Calculations with LDA in SIESTA provide the density and elastic constant C12 of 13 crystals that contain nitrogen, which are given in the table below.

| crystal | density (g/cm³) | C12 (GPa) |
|---|---|---|
| NaN3 (R-3m) | 2.0 | 20.1 |
| B2PN (R3m) | 3.2 | 89.6 |
| ScBN2 (P4/mmm) | 3.9 | 56.4 |
| ScInN2 (P3m1) | 5.4 | 131.6 |
| InAlN2 (P3m1) | 5.6 | 110.4 |
| AlIn2N3 (I-4m2) | 6.2 | 66.5 |
| LiAgPbN2 (P-4m2) | 8.0 | 101.3 |
| HfTi3N4 (Pm-3m) | 8.0 | 113.9 |
| Nb4C3N (Pm-3m) | 8.1 | 128.8 |
| ZrMoN2 (P-6m2) | 8.4 | 213.7 |
| Hf3N4 (I-43d) | 9.5 | 129.0 |
| TaN (rock salt) | 15.8 | 151.6 |
| WN (NiAs type) | 16.5 | 279.6 |

On the whole, the crystals with the higher density are also those with the higher elastic constant C12. Compare LiAgPbN2 with ScInN2. The density is higher for LiAgPbN2 (8.0 g/cm³, against 5.4 g/cm³), while the elastic constant C12 of LiAgPbN2 is lower (101.3 GPa, against 131.6 GPa). Of the crystals listed, WN has the highest elastic constant C12, 279.6 GPa, and NaN3 the lowest, 20.1 GPa. The densities given here are expected to be slightly too high, since LDA usually gives volumes slightly smaller than measured.